# Results for crystals of space group C2: transverse speed of sound, bulk modulus and mean nearest-neighbour distance

Each of the 9 crystals of space group C2 in the table has its transverse speed of sound, bulk modulus and mean nearest-neighbour distance listed, as calculated with PET-OMat-S in UPET 0.3.1.

<table>
<tr><th>crystal</th><th>transverse speed of sound (km/s)</th><th>bulk modulus (GPa)</th><th>mean nearest-neighbour distance (Å)</th></tr>
<tr><td>Cs3RbGa4S8</td><td>1.4</td><td>13</td><td>2.651</td></tr>
<tr><td>ZrTiSi3Ge</td><td>4.1</td><td>121</td><td>2.629</td></tr>
<tr><td>Al2GaIn4B3Sb10</td><td>2.2</td><td>51</td><td>2.504</td></tr>
<tr><td>Zn4Hg2Te4SeS</td><td>1.8</td><td>43</td><td>2.594</td></tr>
<tr><td>Ta3Nb3C4N2</td><td>3.7</td><td>275</td><td>2.127</td></tr>
<tr><td>Cd2Sn2AsP3</td><td>2.4</td><td>52</td><td>2.575</td></tr>
<tr><td>In4CuAuSn4</td><td>1.3</td><td>48</td><td>2.802</td></tr>
<tr><td>VCoNi3Mo</td><td>3.1</td><td>214</td><td>2.526</td></tr>
<tr><td>Zr2Ti2Si5Ge3</td><td>3.9</td><td>118</td><td>2.634</td></tr>
</table>

In most pairs, the crystal with the higher bulk modulus also has the higher transverse speed of sound. The tendency does not hold for Ta3Nb3C4N2 and ZrTiSi3Ge. The bulk modulus of Ta3Nb3C4N2 is higher, at 275 GPa against 121 GPa, but its transverse speed of sound is lower: 3.7 km/s against 4.1 km/s. Of all entries, Ta3Nb3C4N2 has the highest bulk modulus (275 GPa) and Cs3RbGa4S8 the lowest bulk modulus (13 GPa).